Computed values of maximum zone-centre phonon frequency without LO shift and elastic constant C44 for crystals of space group P4_2/mnm

The maximum zone-centre phonon frequency without LO shift and elastic constant C44 of 7 crystals of space group P4_2/mnm were calculated with r2SCAN by means of the unnamed code. The values are reported in the table below.

| crystal | max. phonon at Γ, no LO shift (cm⁻¹) | C44 (GPa) |
|---|---|---|
| Al2MoO6 | 872.97 | 143.9 |
| Ga2MoO6 | 842.00 | 102.0 |
| TiO2 | 811.92 | 128.1 |
| In2MoO6 | 810.72 | 68.3 |
| ZrO2 | 777.55 | 99.3 |
| MgO | 625.53 | 48.6 |
| ZnO | 590.27 | 33.1 |

- In general, a higher maximum zone-centre phonon frequency without LO shift is accompanied by a higher elastic constant C44, although the relation is not strict.
- An exception is provided by Ga2MoO6 and TiO2. The maximum zone-centre phonon frequency without LO shift is higher for Ga2MoO6, at 842.00 cm⁻¹ compared with 811.92 cm⁻¹, yet the elastic constant C44 of Ga2MoO6 is lower, at 102.0 GPa compared with 128.1 GPa.
- In the series Al2MoO6 872.97 cm⁻¹, Ga2MoO6 842.00 cm⁻¹, In2MoO6 810.72 cm⁻¹, in which a single element is replaced by the next one down its group, the maximum zone-centre phonon frequency without LO shift falls at each step.
- The 3 crystals that contain molybdenum have a mean maximum zone-centre phonon frequency without LO shift of 841.90 cm⁻¹, while the mean for the remaining crystals is 701.32 cm⁻¹.
- Although TiO2 and In2MoO6 hardly differ in the maximum zone-centre phonon frequency without LO shift, at 811.92 cm⁻¹ and 810.72 cm⁻¹, a clear difference is seen in the elastic constant C44, at 128.1 GPa and 68.3 GPa.